# Films with (001) faces compared by density of states near the Fermi level and mean nearest-neighbour distance

For 7 films with (001) faces, density of states near the Fermi level and mean nearest-neighbour distance were computed using PBE in VASP 6.6.1, and the results are collected below.

```
crystal       crystal structure                     film  DOS within 0.2 eV of the Fermi level (states/eV per atom)  mean nearest-neighbour distance (Å)
Ti(001)                     fcc                   12.3 Å                                                      2.128                                 2.82
Ta2W7(001)                    –  14 Å, Ta at the surface                                                      0.909                                 2.74
W2MoSi6(001)               Immm                   14.5 Å                                                      0.435                                 2.59
Fe(001)                     bcc                   18.5 Å                                                      1.065                                 2.45
Zr3CN2(001)              I4/mmm                    7.0 Å                                                      0.256                                 2.26
Hf3CN2(001)              I4/mmm                   13.8 Å                                                      0.251                                 2.24
HfNbC2(001)                   –   9 Å, Hf at the surface                                                      0.280                                 2.22
```

Between Hf3CN2(001) (0.251 states/eV per atom) and Ti(001) (2.128 states/eV per atom) lies the whole spread of density of states near the Fermi level in this table. A higher density of states near the Fermi level tends to come with a larger mean nearest-neighbour distance in this set. Fe(001) and Ta2W7(001) go against this: Fe(001) has the higher density of states near the Fermi level (1.065 states/eV per atom against 0.909 states/eV per atom), yet its mean nearest-neighbour distance is smaller, 2.45 Å against 2.74 Å.